### Calculated effective electron mass and formation energy for crystals that contain oxygen

RPBE calculations in SIESTA supply the effective electron mass and formation energy for the 9 crystals that contain oxygen of this table. The mean atomic mass is not a calculated result but follows from the formula.

<table>
<tr><th>crystal</th><th>structure</th><th>mean atomic mass (u)</th><th>electron mass (mₑ)</th><th>formation energy (eV/atom)</th></tr>
<tr><td>LaLuCl2O2</td><td>Imma</td><td>69.46</td><td>2.634</td><td>-3.127</td></tr>
<tr><td>ScAlCu2O4</td><td>P-3m1</td><td>32.88</td><td>0.566</td><td>-2.038</td></tr>
<tr><td>Mg2ZrTiO6</td><td>Amm2</td><td>28.37</td><td>0.530</td><td>-2.702</td></tr>
<tr><td>BaZrO3</td><td>cubic perovskite</td><td>55.31</td><td>0.515</td><td>-3.330</td></tr>
<tr><td>ScGaCu2O4</td><td>P-3m1</td><td>38.22</td><td>0.453</td><td>-1.782</td></tr>
<tr><td>LaGa2BiO6</td><td>R32</td><td>58.33</td><td>0.418</td><td>-1.916</td></tr>
<tr><td>Mg2SiO4</td><td>spinel</td><td>20.10</td><td>0.368</td><td>-2.558</td></tr>
<tr><td>KNaNbSbO6</td><td>F-43m</td><td>37.27</td><td>0.327</td><td>-1.850</td></tr>
<tr><td>GaInO3</td><td>R32</td><td>46.51</td><td>0.145</td><td>-1.579</td></tr>
</table>

LaLuCl2O2 has the largest effective electron mass in the table (2.634 mₑ). The smallest belongs to GaInO3 (0.145 mₑ). The effective electron mass mostly falls as the formation energy rises across the table. ScAlCu2O4 runs against this: its formation energy is higher than that of BaZrO3 (-2.038 eV/atom against -3.330 eV/atom), yet its effective electron mass is larger (0.566 mₑ against 0.515 mₑ). ScGaCu2O4 and Mg2SiO4 form a further exception: ScGaCu2O4 has the higher formation energy (-1.782 eV/atom against -2.558 eV/atom), yet its effective electron mass is larger than that of Mg2SiO4 (0.453 mₑ against 0.368 mₑ).